Point defects in crystals that contain indium compared by maximum shift of a host atom, outward shift of the neighbours and defect formation energy

Calculations with r2SCAN in VASP give the maximum shift of a host atom, outward shift of the neighbours and defect formation energy shown here. The set holds 8 point defects in crystals that contain indium.

```
crystal,crystal structure,defect,max. shift of a host atom (Å),mean outward shift of neighbours (Å),defect formation energy (eV)
GaIn2As3,P3m1,"As vacancy (next to 3 Ga and 1 In), cell of 23 atoms",0.776,-0.10,2.9
Ga3In3As5P,Pmm2,"As vacancy (site 2 of 3), cell of 23 atoms",0.552,-0.11,3.0
AlInAs2,R3m,"As vacancy (next to 1 Al and 3 In), cell of 27 atoms",0.504,-0.24,2.8
AlIn7Sb2As6,Pm,"In vacancy (site 1 of 7), cell of 31 atoms",0.391,-0.25,3.5
GaIn5As5P,P3m1,"As vacancy (site 5 of 5), cell of 35 atoms",0.366,-0.32,2.8
GaIn2Sb3,P3m1,"In vacancy (site 1 of 2), cell of 23 atoms",0.355,-0.32,2.6
Na3In2Ag,Fd-3m,"In-on-Na antisite, cell of 24 atoms",0.109,-0.06,0.1
AlIn5As6,P3m1,"Al-on-As antisite (site 4 of 6), cell of 36 atoms",0.076,0.02,2.6
```

The largest maximum shift of a host atom belongs to the As vacancy in GaIn2As3 (0.776 Å). The smallest maximum shift of a host atom belongs to the Al-on-As antisite in AlIn5As6 (0.076 Å). As a rule, a higher defect formation energy goes with a larger maximum shift of a host atom. Some crystals may not follow it. Take the In vacancy in AlIn7Sb2As6 and the As vacancy in GaIn2As3. The In vacancy in AlIn7Sb2As6 has the higher defect formation energy, 3.5 eV against 2.9 eV. But its maximum shift of a host atom is smaller, 0.391 Å against 0.776 Å. Of the crystals listed, 4 contain gallium. On average their maximum shift of a host atom is 0.512 Å, against 0.270 Å for the rest.

The defects are neutral. Their energies are for atoms exchanged with the pure elements.